The table gives calculated effective hole mass and band gap for 6 crystals that contain phosphorus. The calculations were done in SIESTA 5.4.2 at the RPBE level. The geometries were relaxed first, using r2SCAN, and then kept fixed for these calculations.

| crystal | hole mass (mₑ) | band gap (eV) |
|---|---|---|
| Al2B4PN5 (C222) | 0.693 | 2.17 |
| SrMg2AsP (P4mm) | 0.603 | 1.70 |
| CsSnP (P4/nmm) | 1.192 | 0.80 |
| AlB2P3 (I-4m2) | 0.325 | 0.73 |
| Al2B4P5N (C222) | 0.419 | 0.46 |
| SrZn2AsP (P4mm) | 0.323 | 0.39 |

Most of the time, the crystals whose effective hole mass is larger are also the ones whose band gap is larger. CsSnP and Al2B4PN5 depart from this pattern. The effective hole mass is larger for CsSnP (1.192 mₑ) than for Al2B4PN5 (0.693 mₑ), yet the band gap of CsSnP, at 0.80 eV, is smaller than the 2.17 eV found for Al2B4PN5.